**Table: density of states near the Fermi level and Debye temperature for crystals of space group I4/mmm**

We look at 8 crystals of space group I4/mmm in this table. The columns hold the density of states near the Fermi level and Debye temperature. Every value was calculated with the unnamed plane-wave code using PBEsol.

```
crystal  DOS within 0.2 eV of the Fermi level (states/eV per atom)  elastic Debye temperature (K)
Zr2HfN3                                                      0.307                            604
Cr2Al                                                        0.852                            601
FeCo8                                                        1.038                            522
NbGe2                                                        0.309                            506
V7Ir                                                         0.864                            433
Hf4CN2                                                       0.467                            425
Ta8Pt                                                        0.709                            280
Ba2Sb                                                        0.696                            165
```

In this table, knowing the density of states near the Fermi level of a crystal tells you little about its Debye temperature. The two are not clearly linked.